Listed below are 20 films with (101) faces with their mean nearest-neighbour distance and surface energy, all calculated with PET-MAD-S 1.6 using UPET 0.3.1.

```
crystal       crystal structure    film  mean nearest-neighbour distance (Å)  surface energy (J/m²)
Th2Al(101)               I4/mcm  11.2 Å                                 3.05                   1.26
CoNiSi4(101)             P4/mmm  12.3 Å                                 2.29                   1.46
InTlTe2(101)             I4/mcm  10.9 Å                                 2.92                   0.37
TaMoN(101)               P4/nmm   5.7 Å                                 2.09                   3.42
KInTe2(101)              I4/mcm   5.7 Å                                 3.01                   0.18
NaGaSe2(101)             I4/mcm   7.4 Å                                 2.50                   0.51
Th2Cu(101)               I4/mcm   8.9 Å                                 2.87                   1.30
WMoSi4(101)              P4/mmm   5.9 Å                                 2.54                   2.36
GeO2(101)                rutile   9.6 Å                                 1.81                   1.73
TiO2(101)                rutile   5.0 Å                                 1.81                   1.08
Al2Cu(101)               I4/mcm   9.4 Å                                 2.48                   1.26
NiRuSi4(101)             P4/mmm   9.6 Å                                 2.33                   1.20
ZnGa2S4(101)              I-42m  13.9 Å                                 2.25                   0.63
Al3Cu2(101)              I4/mmm   8.2 Å                                 2.52                   1.35
W2B(101)                 I4/mcm   7.2 Å                                 2.29                   3.52
Al4CuPt(101)             P4/mmm  13.4 Å                                 2.49                   1.22
Al3Ru2(101)              I4/mmm   9.0 Å                                 2.49                   2.73
MgF2(101)                rutile  10.3 Å                                 1.95                   0.90
PdPt(101)                P4/mmm  11.4 Å                                 2.75                   1.64
Th2Ag(101)               I4/mcm   9.1 Å                                 3.07                   1.28
```

- The values of surface energy span from 3.52 J/m² for W2B(101) down to 0.18 J/m² for KInTe2(101).
- The surface energy and the mean nearest-neighbour distance appear unrelated across these crystals.
- Al2Cu(101) and Th2Ag(101) have nearly the same surface energy (1.26 J/m² and 1.28 J/m²) but clearly different mean nearest-neighbour distances (2.48 Å and 3.07 Å).